Mean nearest-neighbour distance and formation energy of crystals of space group Cm

The table below collects the mean nearest-neighbour distance and formation energy for 10 crystals of space group Cm, computed with MACE-MPA-0 in MACE 0.3.16.

```
crystal      mean nearest-neighbour distance (Å)  formation energy (eV/atom)
GePb3TeSe3                                 2.854                       -0.43
Ge2Sb2Te4Se                                2.811                       -0.11
Ag2As2Te3S3                                2.483                        0.00
Al5InAs3P3                                 2.422                       -0.48
MgZnS2                                     2.386                       -1.12
Bi2Sb2PClO4                                2.297                       -1.03
Ta3Nb2N5                                   2.218                       -1.09
AlIn2N3                                    2.011                       -0.40
Nb2O5                                      1.940                       -2.66
LaY3Si6N8O6                                1.810                       -2.19
```

On the whole, formation energy and mean nearest-neighbour distance go up together, in the sense that crystals whose formation energy is higher mostly have a larger mean nearest-neighbour distance. One exception is AlIn2N3 against MgZnS2: AlIn2N3 has the higher formation energy (-0.40 eV/atom against -1.12 eV/atom), yet its mean nearest-neighbour distance is smaller, 2.011 Å against 2.386 Å. If we look down the mean nearest-neighbour distance column, GePb3TeSe3 has the largest mean nearest-neighbour distance, 2.854 Å, while LaY3Si6N8O6 has the smallest mean nearest-neighbour distance, 1.810 Å.